# Crystals of two elements: calculated density of states near the Fermi level and volume per atom

Below are the density of states near the Fermi level and volume per atom for 10 crystals of two elements. All values come from HISS calculations that I ran in the unnamed plane-wave code.

| crystal | structure | DOS within 0.2 eV of the Fermi level (states/eV per atom) | volume per atom (Å³) |
|---|---|---|---|
| InCu5 | P-62m | 0.22 | 13.4 |
| InAg5 | P-62m | 0.22 | 18.3 |
| TaN | rock salt | 0.30 | 10.4 |
| VW3 | Fm-3m | 0.30 | 15.0 |
| HfMo2 | cubic Laves | 0.34 | 17.7 |
| Zr2N | Pnnm | 0.35 | 15.9 |
| GaSb | rock salt | 0.48 | 23.3 |
| GaBi | rock salt | 0.49 | 25.7 |
| TaP | rock salt | 0.57 | 15.7 |
| Pt3Rh | Cu3Au type | 1.25 | 14.6 |

Knowing the density of states near the Fermi level of a crystal in this set tells me little about its volume per atom.